This table lists the volume per atom, Poisson's ratio and formation energy of 13 crystals of space group C2/m that contain sulfur. The values were calculated with MACE-MPA-0 in MACE.

| crystal | volume per atom (Å³) | Poisson's ratio | formation energy (eV/atom) |
|---|---|---|---|
| Cs8TeSeS2 | 50.6 | 0.3094 | -1.03 |
| TiSn3Te4S4 | 28.5 | 0.3051 | -0.43 |
| ZnTl2SiS4 | 23.0 | 0.2861 | -0.42 |
| Ge5Se3S2 | 21.7 | 0.2833 | -0.21 |
| Li5TaS5 | 18.5 | 0.2744 | -1.18 |
| Li2ScSbS4 | 19.4 | 0.2709 | -1.21 |
| ZnTl2SnS4 | 24.2 | 0.2668 | -0.44 |
| Na2LaLuS4 | 24.0 | 0.2462 | -1.84 |
| Rb2LaLuS4 | 28.8 | 0.2427 | -1.86 |
| ZrWSn2S8 | 23.3 | 0.2415 | -0.68 |
| Mg4ZnS5 | 17.5 | 0.2406 | -1.24 |
| K2LaLuS4 | 27.2 | 0.2383 | -1.89 |
| LaLuTl2S4 | 27.8 | 0.2329 | -1.50 |

The table spans values of the Poisson's ratio from 0.2329 to 0.3094. The top value is found for Cs8TeSeS2. The bottom value is found for LaLuTl2S4. Most crystals with a higher Poisson's ratio also show a higher formation energy. This does not have to hold for every pair. Comparing Cs8TeSeS2 and Ge5Se3S2 shows an exception. The Poisson's ratio is higher for Cs8TeSeS2 (0.3094) than for Ge5Se3S2 (0.2833). The formation energy, however, is lower for Cs8TeSeS2 (-1.03 eV/atom) than for Ge5Se3S2 (-0.21 eV/atom). Li2ScSbS4 and ZrWSn2S8 also do not follow the tendency. Of the two, Li2ScSbS4 has the higher Poisson's ratio, 0.2709 compared with 0.2415. Its formation energy, however, is lower. It is -1.21 eV/atom for Li2ScSbS4 and -0.68 eV/atom for ZrWSn2S8. The mean Poisson's ratio differs between two groups. It is 0.2400 for the 4 crystals that contain lutetium. It is 0.2753 for the others.